For 8 crystals that contain indium, the minimum direct gaps were calculated with LDA using Quantum ESPRESSO. The results are collected in the following table. The crystal structures were relaxed beforehand with PBEsol. Unlike the other columns, the mean atomic mass is not obtained from the calculations but from the composition.

| crystal | minimum direct gap (eV) | mean atomic mass (u) |
|---|---|---|
| AlIn3N4 (Pmm2) | 0.24 | 53 |
| Sc3InN4 (Pm-3m) | 0.62 | 38 |
| InAlSb2 (R3m) | 0.24 | 96 |
| GaInN2 (Pmc2_1) | 0.56 | 53 |
| AlGaIn2N4 (P3m1) | 0.54 | 48 |
| ScInSi2O7 (C2) | 3.52 | 30 |
| AlGa3In2N6 (P3m1) | 0.87 | 46 |
| ScAlIn4N6 (P3m1) | 0.70 | 51 |

For the 3 entries that contain scandium, the minimum direct gap averages 1.61 eV. The remaining entries average 0.49 eV. In most cases, a crystal with a larger minimum direct gap has a lower mean atomic mass. Comparing GaInN2 with AlGaIn2N4 gives a counterexample. The minimum direct gap is larger for GaInN2 (0.56 eV against 0.54 eV), while the mean atomic mass is higher (53 u against 48 u).